**Computed values of band gaps for crystals that contain rubidium**

The table lists the band gaps of 19 crystals that contain rubidium, calculated with mBJ in VASP. All structures used here had first been relaxed with PBEsol. The mean atomic mass requires no calculation of the crystal. It follows from the formula alone.

| crystal | structure | mean atomic mass (u) | band gap (eV) |
|---|---|---|---|
| RbK3Hg2O4 | Amm2 | 66.8 | 3.6 |
| RbLiF2 | C2/c | 32.6 | 10.0 |
| Rb2Sn2Pb2O7 | P-3 | 71.9 | 3.9 |
| Rb2Se3N2O3 | Pm | 48.4 | 1.9 |
| RbTlAu2O4 | Amm2 | 93.5 | 2.3 |
| Rb2HgO2 | I4/mmm | 80.7 | 3.7 |
| Rb2PtSe2 | Immm | 104.8 | 1.6 |
| RbSO2F | P2_1/m | 33.7 | 5.9 |
| CsRbPtI6 | F-43m | 130.5 | 0.9 |
| Rb2PtI6 | Fm-3m | 125.3 | 0.8 |
| Rb3TaO8 | I-42m | 47.1 | 5.4 |
| Rb2LiRhF6 | P-3m1 | 39.5 | 4.2 |
| CsRbAu2O4 | Amm2 | 84.5 | 2.8 |
| RbYS2 | R-3m | 59.6 | 3.4 |
| RbHClF | Ima2 | 35.2 | 8.8 |
| RbLuTe2 | I4/mcm | 128.9 | 2.4 |
| RbBiS2 | R-3m | 89.6 | 2.1 |
| Rb2PtTe2 | Immm | 124.2 | 1.4 |
| Rb2KTa3B2O12 | Amm2 | 48.3 | 4.0 |

No crystal here exceeds RbLiF2 in band gap, and none falls below Rb2PtI6. Crystals with a larger band gap tend to have a lower mean atomic mass, though not without exception. Rb2HgO2 and Rb2Se3N2O3 depart from this pattern. The band gap is larger for Rb2HgO2 (3.7 eV) than for Rb2Se3N2O3 (1.9 eV), yet the mean atomic mass of Rb2HgO2, at 80.7 u, is higher than the 48.4 u found for Rb2Se3N2O3. Averaged over the 4 crystals that contain fluorine, the band gap is 7.2 eV. Over the remaining crystals it is 2.7 eV.